Calculations with PBE in GPAW 26.7.0 have given us the electron affinity and band gap of 16 films with (101) faces, which are set out in the table below.

| crystal | crystal structure | film | electron affinity (eV) | band gap (eV) |
|---|---|---|---|---|
| ZnIn2Se4(101) | I-42m | 15.7 Å | 4.9 | 0.885 |
| PtS(101) | P4_2/mmc | 15.3 Å | 5.1 | 0.385 |
| Cu2HgI4(101) | I-42m | 5.6 Å | 4.1 | 1.281 |
| HfO2(101) | P4_2/nmc | 11.9 Å | 2.6 | 4.129 |
| Bi2SO2(101) | I4/mmm | 7.4 Å | 2.9 | 2.040 |
| Cu2GeO4(101) | I-42m | 4.1 Å | 6.8 | 0.167 |
| Li2PdH4(101) | I4/mmm | 3.7 Å | 3.1 | 2.513 |
| Bi2SeO2(101) | I4/mmm | 3.7 Å | 3.5 | 1.685 |
| HfSnO4(101) | I4_1/amd | 9.7 Å | 4.5 | 1.905 |
| KInTe2(101) | I4/mcm | 8.5 Å | 3.4 | 1.371 |
| TiO2(101) | rutile | 12.5 Å | 4.6 | 1.966 |
| In2CdSe4(101) | I-42m | 5.3 Å | 4.5 | 1.312 |
| InTe(101) | I4/mcm | 11.0 Å | 4.2 | 0.475 |
| NaGaSe2(101) | I4/mcm | 7.4 Å | 3.5 | 1.945 |
| MgZnO2(101) | I4_1/amd | 7.7 Å | 4.0 | 1.418 |
| BaSrH4(101) | P4/mmm | 3.5 Å | 1.9 | 2.516 |

Looking across the table, the band gap and the electron affinity mostly move in opposite directions, so that a larger band gap usually comes with a smaller electron affinity. This tendency does not hold everywhere. TiO2(101) has a larger band gap than KInTe2(101) (1.966 eV against 1.371 eV), yet its electron affinity of 4.6 eV is larger than the 3.4 eV of KInTe2(101). The electron affinity ranges from 1.9 eV for BaSrH4(101) up to 6.8 eV for Cu2GeO4(101).